The table lists density of states near the Fermi level and Fermi velocity for 11 crystals of space group P3m1, calculated with r2SCAN+rVV10 in VASP. Structures were relaxed beforehand with PBE+D3(BJ). The mean atomic mass is taken from the formula rather than computed.

| crystal | DOS within 0.2 eV of the Fermi level (states/eV per atom) | mean atomic mass (u) | mean Fermi velocity (×10⁵ m/s) |
|---|---|---|---|
| InAuO2 | 0.452 | 86 | 1.13 |
| VAsBr | 0.475 | 69 | 1.56 |
| TaNF | 0.824 | 71 | 2.29 |
| NbPBr | 0.826 | 68 | 3.09 |
| NbAsBr | 0.656 | 83 | 3.89 |
| TiTeSe | 0.350 | 85 | 3.97 |
| TaPF | 0.602 | 77 | 4.00 |
| ZrTeSe | 0.188 | 99 | 4.03 |
| NbBiBr | 0.594 | 127 | 4.19 |
| TaSbF | 0.353 | 107 | 6.16 |
| TaAsF | 0.274 | 92 | 7.57 |

With 7.57 ×10⁵ m/s, TaAsF tops the table in Fermi velocity. At the bottom is InAuO2, with 1.13 ×10⁵ m/s. Crystals whose mean atomic mass is higher tend to have a higher Fermi velocity as well.

This does not hold for InAuO2 and NbPBr. Although InAuO2 has the higher mean atomic mass (86 u against 68 u), its Fermi velocity of 1.13 ×10⁵ m/s is lower than the 3.09 ×10⁵ m/s of NbPBr. Although InAuO2 and TiTeSe nearly match in mean atomic mass (86 u against 85 u), their Fermi velocities are clearly apart, 1.13 ×10⁵ m/s against 3.97 ×10⁵ m/s. Averaged over the 4 crystals that contain tantalum, the Fermi velocity is 5.00 ×10⁵ m/s. For the rest it is 3.12 ×10⁵ m/s. The Fermi velocity is not monotonic down the group (TaNF 2.29 ×10⁵ m/s, TaPF 4.00 ×10⁵ m/s, TaAsF 7.57 ×10⁵ m/s, TaSbF 6.16 ×10⁵ m/s).